### Notes on sheets that contain tellurium: mean nearest-neighbour distance and interlayer binding energy

Below are 6 sheets that contain tellurium. For each, the mean nearest-neighbour distance and interlayer binding energy were calculated with rev-vdW-DF2, using Quantum ESPRESSO.

\begin{tabular}{lrrr}
\hline
crystal & form & mean nearest-neighbour distance (Å) & binding energy of the two layers (J/m²) \\
\hline
PbBi2Te4 & parallel, Te over Te & 3.141 & 0.17 \\
GeBi2Te4 & turned 180°, Te over a deeper Te & 3.040 & 0.30 \\
WTe2 & parallel, Te over Te & 2.735 & 0.21 \\
GaInTe2 & turned 180°, Te over In & 2.706 & 0.24 \\
PtTe & parallel, Te over Pt & 2.636 & 0.46 \\
MoTeSe & turned 180°, Te over a hollow & 2.607 & 0.31 \\
\hline
\end{tabular}

On the whole, the interlayer binding energy is lower where the mean nearest-neighbour distance is larger. This is a tendency, not a law. GeBi2Te4 is an exception. Its mean nearest-neighbour distance is larger than that of WTe2 (3.040 Å against 2.735 Å). Yet its interlayer binding energy, 0.30 J/m², is higher than that of WTe2, 0.21 J/m². At the top of the range lies PbBi2Te4, with a mean nearest-neighbour distance of 3.141 Å. At the bottom lies MoTeSe, with 2.607 Å.